### Crystals of three elements: minimum optical phonon frequency, maximum zone-centre phonon frequency without LO shift and volume per atom

Here we list 9 crystals of three elements together with their minimum optical phonon frequency, maximum zone-centre phonon frequency without LO shift and volume per atom. The values are results of PBEsol+D3 calculations that we run in SIESTA.

```
crystal     structure  min. optical phonon at Γ (cm⁻¹)  max. phonon at Γ, no LO shift (cm⁻¹)  volume per atom (Å³)
Cs2SnI6         Fm-3m                            11.61                                   164                  40.9
Rb4HCl3        P4/mmm                            25.26                                   541                  33.7
GaInAs2           R3m                            44.32                                   253                  25.5
GaInAs2          P3m1                            40.55                                   253                  25.4
Cd2SeS         P4/mmm                            39.94                                   221                  20.9
LiZnP    half-Heusler                           257.21                                   392                  15.0
BSbO4          P6_422                          -164.29                                  1042                  14.6
Cd2SnO4          Pbam                            71.68                                   587                  12.7
Ag2SiF6         Fm-3m                           -62.36                                   716                  12.0
```

The table places Cs2SnI6 at one end of the volume per atom range, with 40.9 Å³, and Ag2SiF6 at the other, with 12.0 Å³. Most crystals that have a higher maximum zone-centre phonon frequency without LO shift show a smaller volume per atom. One departure is seen for Rb4HCl3, whose maximum zone-centre phonon frequency without LO shift of 541 cm⁻¹ is higher than the 221 cm⁻¹ of Cd2SeS, while its volume per atom of 33.7 Å³ is larger than the 20.9 Å³ of Cd2SeS. Negative frequencies in the table mark imaginary modes. When one appears, the structure is not stable as given.